Using MACE-MPA-0 in MACE, we calculated the Young's modulus, elastic constant C33 and maximum zone-centre phonon frequency without LO shift of 18 crystals of space group I4/m, which the table below summarizes.

```
crystal    Young's modulus (GPa)  C33 (GPa)  max. phonon at Γ, no LO shift (cm⁻¹)
Pd4Mo                      208.2      258.1                                   184
Ca4ZnO5                    158.1      188.8                                   420
NiRu4Si10                  153.4      258.4                                   393
Ba4PbO5                     87.8      117.0                                   276
Na4RhO4                     51.5       96.4                                   600
Cu4TeSe5                    72.4      120.3                                   160
ZrHf4N5                    332.4      503.4                                   486
Au4TeSe5                    66.1      134.7                                   148
Na4RuO4                     62.6       98.5                                   622
Ag4TeSe5                    46.6      106.4                                   141
Zr4HfN5                    329.8      493.7                                   482
Ni4Re                      319.4      380.6                                   263
Pt4Ir                      210.3      349.8                                   161
ScHf4N5                    381.0      508.9                                   485
Ba4SrO5                     93.1      119.8                                   285
Mg4ZnSe5                    99.5      116.7                                   214
NiIr4Si10                   96.6      217.3                                   360
Ti5CN4                     474.9      588.6                                   611
```

Ti5CN4 has the highest elastic constant C33 in the table, and Na4RhO4 has the lowest elastic constant C33. Where the elastic constant C33 is higher, the Young's modulus is usually higher too. Au4TeSe5 departs from this trend. Its elastic constant C33 is higher than that of Mg4ZnSe5 (134.7 GPa against 116.7 GPa), yet its Young's modulus is lower (66.1 GPa against 99.5 GPa). For the 4 crystals that contain nitrogen, the mean elastic constant C33 is 523.6 GPa. The remaining crystals average 183.1 GPa. Along the series Cu4TeSe5 120.3 GPa, Ag4TeSe5 106.4 GPa, Au4TeSe5 134.7 GPa, the elastic constant C33 changes direction as the element moves down its group.